### Density of states near the Fermi level, distance to the site's neighbours and change in volume per atom for a set of point defects in crystals that contain carbon

Here we look at 9 point defects in crystals that contain carbon. For each one, the density of states near the Fermi level, distance to the site's neighbours and change in volume per atom were calculated with PBEsol, using Quantum ESPRESSO.

```
crystal  crystal structure                                          defect  DOS within 0.4 eV of the Fermi level (states/eV per atom)  mean distance to neighbours (Å)  change in volume (%)
Si3C2                  R3m                                         6.25% B                                                        0.2                            1.645                   1.1
TaVC2                 R-3m                                           25% W                                                        0.4                            2.151                   1.9
Ti2CN                 Pmmm                                        4.17% Zr                                                        0.3                            2.179                   1.2
Ti7CN6                R-3m                                         5.56% O                                                        0.4                            2.206                   0.3
HfNbC2                R-3m                      Zr-doped, cell of 28 atoms                                                        0.3                            2.285                   1.1
Ti4CN3               Pm-3m                       S-doped, cell of 32 atoms                                                        0.4                            2.293                   3.3
HfC                 I4/mmm  12.5% N, +1% biaxial strain in the (001) plane                                                        0.2                            2.320                  -0.4
Hf3CN2                P2/m                                           25% O                                                        0.3                            2.330                   0.3
TaMoCN               P-6m2                      Cl-doped, cell of 32 atoms                                                        0.4                            2.646                   4.9
```

In this table, the density of states near the Fermi level and the distance to the site's neighbours show no clear relation to each other.